The table below lists the lattice parameter a and formation energy of 6 crystals of space group P-43m that contain lead, all calculated with PET-OMAD-S in UPET 0.3.1.

```
crystal,a (Å),formation energy (eV/atom)
Li3GaPbTe4,6.51,-0.4680
HgPb3Se4,6.61,-0.2472
Hg3PbSe4,6.29,-0.2029
Si3Ge4Pb,5.72,0.1365
SiGe4Pb3,6.12,0.2451
Si3PbC4,4.58,0.3265
```

On the whole, the formation energy goes down as the lattice parameter a goes up. Expect some exceptions. Take HgPb3Se4 (lattice parameter a 6.61 Å, formation energy -0.2472 eV/atom) and Li3GaPbTe4 (lattice parameter a 6.51 Å, formation energy -0.4680 eV/atom). The first has the larger lattice parameter a, but its formation energy is higher, which goes against the trend. Split the table in two: the 3 crystals that contain silicon average 5.47 Å in lattice parameter a, and the rest average 6.47 Å.